For 19 point defects in crystals that contain indium, the maximum atomic spin moment and gap between filled and empty levels below were calculated with HSE06 using the unnamed plane-wave code. The crystal structures were relaxed beforehand with PBEsol.

| crystal | crystal structure | defect | max. spin moment of an atom (μB) | gap between filled and empty levels (eV) |
|---|---|---|---|---|
| ScAlIn2O6 | R3 | Zn-doped, cell of 40 atoms | 0.15 | 0.000 |
| YScInN3 | P3m1 | Sc vacancy (site 2 of 2), cell of 35 atoms | 0.37 | 0.000 |
| AlInO3 | R32 | N-doped, cell of 40 atoms | 0.61 | 2.360 |
| GaInTe2 | – | Hg-doped, sheet, cell of 36 atoms | 0.07 | 0.273 |
| Zn3GaInO6 | R3m | Cd-doped, cell of 44 atoms | 0.15 | 0.000 |
| Sc2GaInN4 | P2_1/m | Cd-doped, cell of 32 atoms | 0.22 | 0.000 |
| AlGaIn2N4 | P2_1 | Fe-doped, cell of 32 atoms | 3.73 | 1.917 |
| ScIn2Cu3O6 | C2/m | N-doped, cell of 36 atoms | 0.44 | 0.298 |
| GaInAs2 | P3m1 | As interstitial, cell of 37 atoms | 0.14 | 0.161 |
| CsRbIn2Te4 | C2 | As-doped, cell of 32 atoms | 0.39 | 0.937 |
| ZnIn2O4 | spinel | Zn-on-In antisite, cell of 28 atoms | 0.16 | 0.000 |
| ScAlIn3N5 | R3m | C-doped, cell of 30 atoms | 0.38 | 0.843 |
| KInTe2 | I4/mcm | Ti-doped, cell of 32 atoms | 0.88 | 1.538 |
| Ba2In2O5 | Ima2 | In vacancy (4-fold site), cell of 35 atoms | 0.77 | 0.073 |
| Al2GaIn3N6 | Cm | Al vacancy, cell of 35 atoms | 0.55 | 0.311 |
| Al3InP4 | I-42m | Al vacancy (site 2 of 2), cell of 31 atoms | 0.10 | 0.000 |
| AlIn2SbP2 | Imm2 | In vacancy (next to 4 P), cell of 29 atoms | 0.15 | 0.000 |
| AlGa3In4N8 | Cm | Ga vacancy (site 3 of 3), cell of 31 atoms | 0.64 | 0.514 |
| GaInN2 | P-4m2 | 25% Eu, −0.5% biaxial strain in the (001) plane | 5.86 | 1.351 |

The maximum atomic spin moment mostly follows the gap between filled and empty levels, being larger in crystals whose gap between filled and empty levels is larger. The tendency fails for Hg-doped GaInTe2 compared with the Sc vacancy in YScInN3: gap between filled and empty levels 0.273 eV against 0.000 eV, yet maximum atomic spin moment 0.07 μB against 0.37 μB, so its maximum atomic spin moment is smaller despite its larger gap between filled and empty levels.